None of the numbers in this table were measured. They are the distance to the site's neighbours and density of states near the Fermi level of 7 nitrogen-doped crystals, computed with LDA in VASP 6.6.1.

| crystal | crystal structure | defect | mean distance to neighbours (Å) | DOS within 0.4 eV of the Fermi level (states/eV per atom) |
|---|---|---|---|---|
| LaSe | rock salt | N-doped, cell of 32 atoms | 2.668 | 0.6 |
| TiNb3Al2C2 | P3m1 | N-doped, cell of 32 atoms | 2.144 | 0.4 |
| VC | rock salt | N-doped, cell of 32 atoms | 2.090 | 0.5 |
| MoSiC2 | P3m1 | N-doped, cell of 32 atoms | 1.955 | 0.4 |
| CuO | P4_2/mmc | N-doped, cell of 32 atoms | 1.871 | 0.5 |
| VO2 | P4_2/mnm | N-doped, cell of 24 atoms | 1.839 | 0.7 |
| ScB2 | P6/mmm | N-doped, cell of 24 atoms | 1.775 | 0.3 |

Knowing the density of states near the Fermi level of a crystal here tells us little about its distance to the site's neighbours. The distance to the site's neighbours ranges from 1.775 Å for N-doped ScB2 up to 2.668 Å for N-doped LaSe.